**Crystals that contain sulfur and their density and mean nearest-neighbour distance**

We calculated the density and mean nearest-neighbour distance of 9 crystals that contain sulfur at the PET-MAD-S 1.6 level with UPET. The values are listed in the table below. Unlike the other columns, the mean atomic mass is obtained from the formula alone and not from the calculations.

| crystal | structure | density (g/cm³) | mean nearest-neighbour distance (Å) | mean atomic mass (u) |
|---|---|---|---|---|
| Hg2TeS | Fmmm | 8.90 | 2.7780 | 140.21 |
| SnTeS | F-43m | 5.29 | 2.7195 | 92.79 |
| CdZnS2 | Pmmm | 5.52 | 2.5704 | 60.48 |
| Hf3SnS8 | R-3m | 5.41 | 2.5556 | 75.89 |
| Cd5SeS4 | R3m | 4.91 | 2.5553 | 76.93 |
| Sc2AlGaS6 | Cm | 3.09 | 2.3694 | 37.90 |
| BaFe2S3 | Cmcm | 4.81 | 2.3303 | 57.53 |
| Al2S3 | P6_1 | 2.34 | 2.2526 | 30.03 |
| WSO2 | P4/mmm | 6.09 | 2.0088 | 61.97 |

- As a rule, though not in every case, the mean nearest-neighbour distance is larger for crystals whose mean atomic mass is higher.
- WSO2 and Sc2AlGaS6 provide a counterexample. The mean atomic mass of WSO2 is higher (61.97 u against 37.90 u), but the mean nearest-neighbour distance of WSO2 is smaller (2.0088 Å against 2.3694 Å).
- The values of mean nearest-neighbour distance span the interval between 2.0088 Å, for WSO2, and 2.7780 Å, for Hg2TeS.